Table of band gaps, calculated with LDA in PySCF, covering 8 crystals of space group C2/m. These calculations use geometries relaxed earlier with rev-vdW-DF2. Unlike the other columns, the mean atomic mass follows from the formula alone.

| crystal | mean atomic mass (u) | band gap (eV) |
|---|---|---|
| GeSnCl4 | 55.52 | 2.176 |
| MoSn2S6 | 58.41 | 0.000 |
| PtSn3Se8 | 98.58 | 0.321 |
| SnPbCl4 | 77.95 | 2.300 |
| GeBiSbTe4 | 130.54 | 0.330 |
| MoSn2Te6 | 122.11 | 0.000 |
| HgCdTe2 | 142.05 | 0.000 |
| GeSnBi4Te8 | 146.29 | 0.379 |

Plotted against the mean atomic mass, the band gap would show no clear pattern for these entries.